### Calculated mean nearest-neighbour distance, formation energy and density for crystals of two elements

For this table we calculated the mean nearest-neighbour distance, formation energy and density of 7 crystals of two elements, using PET-OMat-S as implemented in UPET. No calculation was needed for the mean atomic mass, because it is set by the formula of each crystal.

| crystal | structure | mean nearest-neighbour distance (Å) | formation energy (eV/atom) | mean atomic mass (u) | density (g/cm³) |
|---|---|---|---|---|---|
| Sb4N5 | I4/m | 2.198 | 0.765 | 62 | 6.70 |
| Co2C | Pnnm | 1.898 | 0.078 | 43 | 7.87 |
| FeCo2 | CdI2 type | 2.479 | 0.042 | 58 | 8.61 |
| CoNi | P4/nmm | 2.477 | 0.004 | 59 | 9.04 |
| HfCr2 | P6_3/mmc | 2.630 | −0.097 | 94 | 10.53 |
| Li5In4 | P-3m1 | 2.887 | −0.298 | 55 | 4.66 |
| CeIr3 | R-3m | 2.760 | −0.609 | 179 | 16.47 |

The mean nearest-neighbour distance mostly runs against the formation energy: when the formation energy is higher, the mean nearest-neighbour distance is usually smaller. One exception is Sb4N5. Its formation energy is higher than that of Co2C (0.765 eV/atom against 0.078 eV/atom), yet its mean nearest-neighbour distance is larger (2.198 Å against 1.898 Å). The mean nearest-neighbour distance spans from 1.898 Å for Co2C up to 2.887 Å for Li5In4.